### Calculated minimum direct gaps of crystals that contain niobium

For 7 crystals that contain niobium we compute the minimum direct gaps with LDA in Elk 10.4.9. The table gives the values. The structures come from a prior relaxation with PBE. Unlike the other columns, the mean atomic mass results from the formula alone.

| crystal | structure | mean atomic mass (u) | minimum direct gap (eV) |
|---|---|---|---|
| Ba2ScNbO6 | Fm-3m | 50.85 | 2.64 |
| Ba2NbBiO6 | Fm-3m | 67.25 | 2.23 |
| ScNbO4 | P-4m2 | 33.64 | 2.09 |
| NbCu3S4 | P-43m | 51.47 | 2.05 |
| LuNbO4 | P-4m2 | 55.31 | 1.93 |
| NbFeSb | half-Heusler | 90.17 | 1.15 |
| TaNbN2 | Imm2 | 75.47 | 0.61 |

The mean atomic mass and the minimum direct gap tend to run in opposite directions: where the mean atomic mass is higher, the minimum direct gap is usually smaller. Ba2NbBiO6 departs from this tendency. Its mean atomic mass is higher than that of NbCu3S4 (67.25 u against 51.47 u), but its minimum direct gap is larger (2.23 eV against 2.05 eV). The minimum direct gap spans from 0.61 eV for TaNbN2 to 2.64 eV for Ba2ScNbO6.